# The outward shift of the neighbours and maximum shift of a host atom of oxygen vacancies in crystals that contain oxygen compared

The table below lists the outward shift of the neighbours and maximum shift of a host atom of 8 oxygen vacancies in crystals that contain oxygen, all calculated with r2SCAN in the unnamed plane-wave code.

| crystal | crystal structure | defect | mean outward shift of neighbours (Å) | max. shift of a host atom (Å) |
|---|---|---|---|---|
| NbO | Pm-3m | O vacancy, cell of 23 atoms | -0.090 | 0.09 |
| Y2BiO2 | I4/mmm | O vacancy, cell of 24 atoms | 0.106 | 0.11 |
| Ba2TaAlO6 | P4/mmm | O vacancy (next to 1 Al and 1 Ta), cell of 39 atoms | 0.186 | 0.19 |
| Ga3InO6 | Cm | O vacancy (site 2 of 6), cell of 29 atoms | -0.191 | 0.20 |
| Ba2CaMoO6 | I4/m | O vacancy (6-fold site), cell of 29 atoms | 0.086 | 0.33 |
| Zn3CdO4 | P3m1 | O vacancy (site 3 of 8), cell of 47 atoms | -0.184 | 0.34 |
| Si2GeO6 | C2 | O vacancy (site 2 of 3), cell of 35 atoms | -0.281 | 0.42 |
| IrWO5 | Amm2 | O vacancy (next to 2 W), cell of 27 atoms | 0.145 | 0.45 |

In this set of crystals, knowing the maximum shift of a host atom tells us little about the outward shift of the neighbours. The maximum shift of a host atom ranges from 0.09 Å for the O vacancy in NbO up to 0.45 Å for the O vacancy in IrWO5.